### Gap between filled and empty levels, maximum shift of a host atom and defect formation energy calculated for point defects in crystals that contain aluminium

The following table gives gap between filled and empty levels, maximum shift of a host atom and defect formation energy for 16 point defects in crystals that contain aluminium. The values were obtained with r2SCAN, as implemented in the unnamed plane-wave code.

```
crystal      crystal structure                                                     defect  gap between filled and empty levels (eV)  max. shift of a host atom (Å)  defect formation energy (eV)
Sc3AlN4                 I4/mmm        N vacancy (next to 1 Al and 5 Sc), cell of 31 atoms                                      0.00                            0.1                          4.20
ScAlN2                    C2/m        N vacancy (next to 2 Al and 4 Sc), cell of 23 atoms                                      0.00                            0.1                          4.26
YAlO3                     Imma                                Y vacancy, cell of 39 atoms                                      0.05                            0.2                         13.63
Sc3Al2GaN6                  R3                               Sc vacancy, cell of 23 atoms                                      0.05                            0.2                         10.13
ScAl2GaN4                   Pm  N vacancy (next to 1 Al, 2 Ga and 1 Sc), cell of 31 atoms                                      0.42                            0.1                          3.74
Cs3AlF6                  Fm-3m                               Al vacancy, cell of 39 atoms                                      0.61                            0.4                         17.90
Al5As2P3                 I-4m2                               As vacancy, cell of 49 atoms                                      0.62                            0.4                          4.25
LiAlO2                P4_12_12                               Al vacancy, cell of 31 atoms                                      0.72                            0.3                         13.51
Ga3AlAs4                 P-43m                        Ga-on-Al antisite, cell of 64 atoms                                      1.26                            0.0                          0.33
Al2CuAuO4                P-6m2        O vacancy (next to 3 Al and 1 Cu), cell of 31 atoms                                      1.37                            0.3                          6.05
AlN                   wurtzite                           H interstitial, cell of 49 atoms                                      1.70                            0.0                          2.98
Mg2Al3InO8                  Cm                  O vacancy (site 6 of 8), cell of 55 atoms                                      2.26                            0.7                          5.67
Al2Ga2GeO8                C2/m        O vacancy (next to 2 Al and 1 Ge), cell of 38 atoms                                      2.80                            0.2                          5.63
AlGa3O6                     R3                        Ga-on-Al antisite, cell of 40 atoms                                      4.12                            0.1                          3.12
ScAl2InO6                   R3                        Al-on-Sc antisite, cell of 40 atoms                                      4.14                            0.2                          1.82
Y3Sc2Al3O12              Ia-3d                         Y-on-Sc antisite, cell of 80 atoms                                      4.87                            0.1                          0.66
```

Crystals with a higher defect formation energy mostly have a larger maximum shift of a host atom as well. The Y vacancy in YAlO3 and the As vacancy in Al5As2P3 run against this tendency. The defect formation energy is 13.63 eV for the Y vacancy in YAlO3 and 4.25 eV for the As vacancy in Al5As2P3, but the maximum shift of a host atom of the Y vacancy in YAlO3, 0.2 Å, is smaller than that of the As vacancy in Al5As2P3, 0.4 Å. Of the crystals listed, the Al vacancy in Cs3AlF6 has the highest defect formation energy (17.90 eV) and the Ga-on-Al antisite in Ga3AlAs4 the lowest (0.33 eV). With nearly equal defect formation energy, 5.67 eV for the O vacancy in Mg2Al3InO8 and 5.63 eV for the O vacancy in Al2Ga2GeO8, the two crystals still differ clearly in maximum shift of a host atom, 0.7 Å compared with 0.2 Å.